For 7 point defects in crystals that contain silicon I calculated gap between filled and empty levels, outward shift of the neighbours and maximum shift of a host atom with PBE. The runs were done in VASP 6.6.1, and the results are in the table.

```
crystal        crystal structure                                             defect  gap between filled and empty levels (eV)  mean outward shift of neighbours (Å)  max. shift of a host atom (Å)
HfSiGe2Sn4O16               Fmmm         Sn vacancy (site 2 of 2), cell of 23 atoms                                     0.000                                  0.06                            0.1
Hf3Si3N8                      R3         N vacancy (next to 2 Si), cell of 27 atoms                                     0.290                                  0.08                            0.2
SiGeSn2O8                   Pmmm  Ge-on-Sn antisite (site 1 of 2), cell of 24 atoms                                     0.766                                 -0.09                            0.1
Mg2TiSiO6                     Cm         O vacancy (next to 1 Si), cell of 29 atoms                                     0.816                                 -0.11                            0.3
Zr2HfSiO8                    I-4          O vacancy (3-fold site), cell of 23 atoms                                     1.246                                 -0.05                            0.1
Hf2SiGeO8                    I-4         O vacancy (next to 1 Ge), cell of 23 atoms                                     3.044                                 -0.34                            0.3
Si2N2O                    Cmc2_1                        O vacancy, cell of 29 atoms                                     4.391                                 -0.24                            0.3
```

Outward shift of the neighbours ranges from -0.34 Å for the O vacancy in Hf2SiGeO8 to 0.08 Å for the N vacancy in Hf3Si3N8. As gap between filled and empty levels goes up, outward shift of the neighbours mostly goes down: entries with a larger gap between filled and empty levels usually show a smaller outward shift of the neighbours. The N vacancy in Hf3Si3N8 and the Sn vacancy in HfSiGe2Sn4O16 do not fit the tendency. The gap between filled and empty levels of the N vacancy in Hf3Si3N8 is larger (0.290 eV against 0.000 eV), while its outward shift of the neighbours is larger (0.08 Å against 0.06 Å).